### Outward shift of the neighbours and gap between filled and empty levels for point defects in crystals that contain titanium: calculated values

Here we have 11 point defects in crystals that contain titanium. Their outward shift of the neighbours and gap between filled and empty levels were computed with PBE, using the unnamed plane-wave code.

| crystal | crystal structure | defect | mean outward shift of neighbours (Å) | gap between filled and empty levels (eV) |
|---|---|---|---|---|
| BaSrHfTiO6 | F-43m | Sr-on-Ba antisite, cell of 40 atoms | −0.030 | 2.47 |
| TiSn3SeS7 | – | Se-on-S antisite (site 3 of 5), sheet, cell of 36 atoms | 0.007 | 0.50 |
| TiO2 | C2/m | O vacancy (site 4 of 4), cell of 35 atoms | 0.028 | 0.49 |
| ZrHfTi2O8 | P2 | Hf-on-Ti antisite (site 1 of 2), cell of 36 atoms | 0.085 | 2.93 |
| BaTi2PbO6 | Imm2 | O vacancy (site 3 of 3), cell of 29 atoms | 0.088 | 0.32 |
| Mg2TiO4 | spinel | Mg vacancy, cell of 27 atoms | 0.147 | 0.00 |
| NaSr2LaTi4O12 | P-42m | Na-on-Ti antisite, cell of 40 atoms | 0.168 | 0.00 |
| BaSr2Ti3O9 | P-3m1 | O vacancy (site 2 of 2), cell of 29 atoms | 0.188 | 0.00 |
| HfTiO4 | C2/m | Hf vacancy, cell of 35 atoms | 0.283 | 0.32 |
| Li2TiF6 | P4_2/mnm | F vacancy (site 2 of 2), cell of 35 atoms | 0.296 | 0.00 |
| Ti4Bi2O11 | C2/m | Bi vacancy, cell of 33 atoms | 0.298 | 0.29 |

Averaged over the 3 crystals that contain hafnium, the gap between filled and empty levels is 1.91 eV, compared with 0.20 eV for the rest. There is a clear tendency in the table for a larger outward shift of the neighbours to come with a smaller gap between filled and empty levels.

The tendency does not hold for the Hf vacancy in HfTiO4 compared with the Mg vacancy in Mg2TiO4. Although the outward shift of the neighbours of the Hf vacancy in HfTiO4 is larger, at 0.283 Å against 0.147 Å, its gap between filled and empty levels of 0.32 eV is larger than the 0.00 eV of the Mg vacancy in Mg2TiO4. A further counterexample: the Bi vacancy in Ti4Bi2O11 has a larger outward shift of the neighbours than the Na-on-Ti antisite in NaSr2LaTi4O12, 0.298 Å compared with 0.168 Å, and still its gap between filled and empty levels (0.29 eV) is larger than that of the Na-on-Ti antisite in NaSr2LaTi4O12 (0.00 eV).